## Calculated ionisation energy and band gap of films that contain boron

For 10 films that contain boron, the table gives the ionisation energy and band gap as calculated with PBE0@PBE in GPAW 26.7.0. Before these calculations, the structures were relaxed with PBE.

| crystal | crystal structure | film | ionisation energy (eV) | band gap (eV) |
|---|---|---|---|---|
| NbBO4(110) | I4_1/amd | 6.7 Å | 9.5 | 5.4 |
| BAsO4(100) | I-4 | 4.6 Å | 8.1 | 5.4 |
| AlB2N3(100) | I-4m2 | 5.4 Å | 7.2 | 4.4 |
| AlBN2(11-20) | P3m1 | 8.6 Å | 6.4 | 4.6 |
| Al3BP4(010) | Cm | 5.6 Å | 6.4 | 2.1 |
| BP(110) | – | 11 Å, P at the surface | 6.3 | 1.7 |
| AlGa3BP5(100) | – | 9 Å, B at the surface | 6.3 | 2.2 |
| AlGaB2N4(11-20) | P3m1 | 4.3 Å | 6.3 | 3.5 |
| CsNa2BO3(100) | – | 9 Å, O at the surface | 5.7 | 4.1 |
| LiBC(11-20) | P6_3/mmc | 5.5 Å | 4.8 | 2.0 |

In the table, NbBO4(110) has the highest ionisation energy, at 9.5 eV, and LiBC(11-20) has the lowest ionisation energy, at 4.8 eV. The band gap and the ionisation energy tend to rise together.

An exception: CsNa2BO3(100), with a larger band gap than Al3BP4(010) (4.1 eV against 2.1 eV), has an ionisation energy of 5.7 eV, which is lower than the 6.4 eV of Al3BP4(010). For the 3 crystals that contain oxygen, the ionisation energy averages 7.8 eV, compared with 6.2 eV for all others.